# Computed formation energy, minimum optical phonon frequency, transverse speed of sound and Young's modulus across crystals of four elements

The table below lists the formation energy, minimum optical phonon frequency, transverse speed of sound and Young's modulus of 14 crystals of four elements, all calculated with PET-MAD-S 1.6+D3(BJ) in UPET 0.3.1.

```
crystal      structure  formation energy (eV/atom)  min. optical phonon at Γ (cm⁻¹)  transverse speed of sound (km/s)  Young's modulus (GPa)
ZnCdAsI            R3m                     −0.3683                               43                               1.5                  31.16
Al2GaIn2Sb5       Imm2                     −0.2041                               39                               2.2                  61.99
AlGa3Bi2As2         Cm                     −0.1913                               42                               2.3                  82.25
GaIn5Sb4P2          Cm                     −0.2174                               32                               2.1                  62.25
Mg3HgSe2S2        Pmm2                     −1.2483                               33                               2.1                  47.67
LuScInN3          Imm2                     −1.4988                              120                               3.9                 310.21
In2Cu2SeS3          C2                     −0.6490                               59                               2.1                  61.47
CsRbTiF6          P3m1                     −3.5870                               62                               2.0                  44.15
ZnCd4Te3Se2        R3m                     −0.6156                               21                               1.6                  41.05
Al2BAsP2          P3m1                     −0.2883                               86                               4.3                 143.00
AlGaIn3Sb5          Cm                     −0.2022                               41                               2.1                  59.63
HfSi4GeN8        F-43m                     −1.0458                              187                               4.9                 364.38
YSc2InN4          R-3m                     −1.6448                              105                               4.6                 305.42
In4SbAs2P           Cm                     −0.2994                               40                               2.1                  63.78
```

On the whole, the Young's modulus and the transverse speed of sound go up together: a higher Young's modulus tends to come with a higher transverse speed of sound. In4SbAs2P and Al2GaIn2Sb5 do not follow this. The Young's modulus of In4SbAs2P is higher (63.78 GPa versus 61.99 GPa), but its transverse speed of sound of 2.1 km/s is lower than the 2.2 km/s of Al2GaIn2Sb5. Averaged over the 3 crystals that contain nitrogen, the Young's modulus is 326.67 GPa. For the rest it is 63.49 GPa.